In this example we consider 11 crystals that contain cadmium. For each of them the density and band gap were calculated at the HISS level using the unnamed plane-wave code, and the results are collected in the following table.

```
crystal         structure  density (g/cm³)  band gap (eV)
MnCd2Re5Ge4          Cmmm           11.669           0.00
CdO             rock salt            8.325           1.87
CdPt3          Cu3Au type           18.283           0.00
CdGeAsP        I2_12_12_1            5.160           1.58
Cd2Pt        antifluorite           10.680           0.00
Cd8CuPt3            Pm-3m            9.935           0.00
HgCdSe2                Cm            6.817           1.03
Cd8Cu3Pt            Pm-3m            8.495           0.00
CdGeAs2             I-42d            5.602           0.92
ZnCd3Se4             P3m1            5.518           2.04
CdAg2SnTe3S            Cc            5.736           1.00
```

A similar density does not imply a similar band gap, as CdGeAs2 (5.602 g/cm³, 0.92 eV) and ZnCd3Se4 (5.518 g/cm³, 2.04 eV) show. There is a general tendency for the band gap to be smaller where the density is higher.

Not every crystal fits this picture. For CdO the density is 8.325 g/cm³, which is higher than the 5.602 g/cm³ of CdGeAs2, but for CdGeAs2 the band gap is 0.92 eV, and that of CdO, 1.87 eV, is larger. The 4 crystals that contain platinum have a mean band gap of 0.00 eV, while the others have a mean of 1.21 eV.